**Mean nearest-neighbour distances of crystals of space group P3m1**

Table of mean nearest-neighbour distances, calculated with optB88-vdW in CP2K 2026.2, covering 9 crystals of space group P3m1. The column of mean atomic mass was worked out from the formulae, not calculated.

```
crystal    mean nearest-neighbour distance (Å)  mean atomic mass (u)
TaWTe2Se2                                 2.67                   130
HfTeSe                                    2.76                   128
WMoTe3S                                   2.66                   116
ZrTeSe                                    2.78                    99
GaIn5As5P                                 2.62                    87
TiTeSe                                    2.65                    85
WMoTeS3                                   2.49                    84
WSnS4                                     2.52                    72
NbMoSeS3                                  2.48                    61
```

The mean nearest-neighbour distance broadly follows the mean atomic mass: a higher mean atomic mass usually comes with a larger mean nearest-neighbour distance. Against the trend, TaWTe2Se2 has a mean nearest-neighbour distance of 2.67 Å, smaller than the 2.78 Å of ZrTeSe, even though its mean atomic mass of 130 u is higher than the 99 u of ZrTeSe.